# Crystals that contain aluminium and their formation energy, mean nearest-neighbour distance and density

The table lists the formation energy, mean nearest-neighbour distance and density of 11 crystals that contain aluminium, calculated with r2SCAN in the unnamed plane-wave code. Calculations such as these cannot show whether every crystal in the set can be made. Some are known only on paper.

| crystal | structure | formation energy (eV/atom) | mean nearest-neighbour distance (Å) | density (g/cm³) |
|---|---|---|---|---|
| Al6PN5 | P31m | −1.35 | 1.929 | 3.11 |
| Ti3AlN4 | P3m1 | −1.49 | 1.939 | 4.02 |
| NbAlO4 | C2/m | −3.09 | 1.859 | 4.33 |
| AlGaIn4As6 | P3m1 | −0.41 | 2.557 | 5.24 |
| AlGaCu2Se2O2 | C2 | −1.07 | 2.068 | 5.35 |
| TaAl5 | P6_322 | −0.19 | 2.781 | 5.48 |
| Zr3Al | Pm-3n | −0.27 | 2.854 | 5.86 |
| ThAl4Co | Cmcm | −0.48 | 2.574 | 6.18 |
| Ti2Al2Cu2PtRh | P-4m2 | −0.73 | 2.625 | 8.49 |
| Al2CoPd6 | Cm | −0.49 | 2.567 | 9.69 |
| ThAl2Au2 | P4/nmm | −0.78 | 2.699 | 11.22 |

Zr3Al shows the largest mean nearest-neighbour distance, 2.854 Å. At the other end, NbAlO4 has the smallest mean nearest-neighbour distance, 1.859 Å. On the whole, the mean nearest-neighbour distance and the formation energy rise together, with a larger mean nearest-neighbour distance mostly matching a higher formation energy. The tendency does not hold for ThAl2Au2 and AlGaIn4As6. Although ThAl2Au2 has a larger mean nearest-neighbour distance, 2.699 Å compared with 2.557 Å, its formation energy of −0.78 eV/atom is lower than the −0.41 eV/atom of AlGaIn4As6.